For 6 crystals of space group P4/nmm, the basal-plane product of resistivity and mean free path, lattice parameter a and maximum atomic spin moment given here were calculated with PBE, using VASP.

| crystal | basal-plane product of resistivity and mean free path (×10⁻¹⁶ Ω m²) | a (Å) | max. spin moment of an atom (μB) |
|---|---|---|---|
| NiRh | 4.49 | 2.66 | 0.46 |
| NiPt | 5.64 | 2.73 | 0.73 |
| CoCu | 6.22 | 2.55 | 1.58 |
| FeS | 6.95 | 3.12 | 1.36 |
| CoAg | 7.01 | 2.80 | 1.75 |
| FeMo | 7.73 | 3.08 | 2.17 |

The basal-plane product of resistivity and mean free path ranges from 4.49 ×10⁻¹⁶ Ω m² for NiRh to 7.73 ×10⁻¹⁶ Ω m² for FeMo. Crystals with a larger basal-plane product of resistivity and mean free path tend, on the whole, to have a larger maximum atomic spin moment as well. One departure from this pattern concerns FeS and CoCu. The basal-plane product of resistivity and mean free path of FeS is larger (6.95 ×10⁻¹⁶ Ω m² against 6.22 ×10⁻¹⁶ Ω m²), while its maximum atomic spin moment is smaller (1.36 μB against 1.58 μB).